The table lists the mean nearest-neighbour distance and surface energy of 12 films that contain lithium, calculated with PET-OMat-S in UPET 0.3.1.

\begin{tabular}{lrrrr}
\hline
crystal & crystal structure & film & mean nearest-neighbour distance (Å) & surface energy (J/m²) \\
\hline
LiSi2N3(110) & Cmc2\_1 & 4.6 Å & 1.73 & 1.6 \\
LiAl2Ni(110) & Heusler & 8.3 Å & 2.50 & 1.2 \\
LiGa2Ir(110) & Heusler & 8.5 Å & 2.58 & 0.9 \\
Li2AgSn2(001) & I4\_1/amd & 9.9 Å & 2.78 & 0.9 \\
LiLaBi2(100) & P4/nmm & 9.1 Å & 2.96 & 0.7 \\
Li6ZnAg(10-10) & R-3m & 3.9 Å & 2.67 & 0.6 \\
LiZn(110) & CsCl type & 12.9 Å & 2.69 & 0.6 \\
Li3Ag(110) & Fm-3m & 4.5 Å & 2.72 & 0.5 \\
Li9Al4(001) & C2/m & 5.2 Å & 2.69 & 0.5 \\
NaLiGa8(010) & C2/m & 6.3 Å & 2.69 & 0.5 \\
Li2AuP(0001) & P6\_3/mmc & 11.7 Å & 2.52 & 0.4 \\
LiBr(001) & rock salt & 16.2 Å & 2.68 & 0.1 \\
\hline
\end{tabular}

From these values, no systematic dependence of the surface energy on the mean nearest-neighbour distance can be identified. Among the listed crystals, the mean nearest-neighbour distance of LiLaBi2(100) is largest and that of LiSi2N3(110) is smallest, with 2.96 Å and 1.73 Å respectively. A similar mean nearest-neighbour distance does not imply a similar surface energy, as seen for LiAl2Ni(110) (2.50 Å, 1.2 J/m²) and Li2AuP(0001) (2.52 Å, 0.4 J/m²).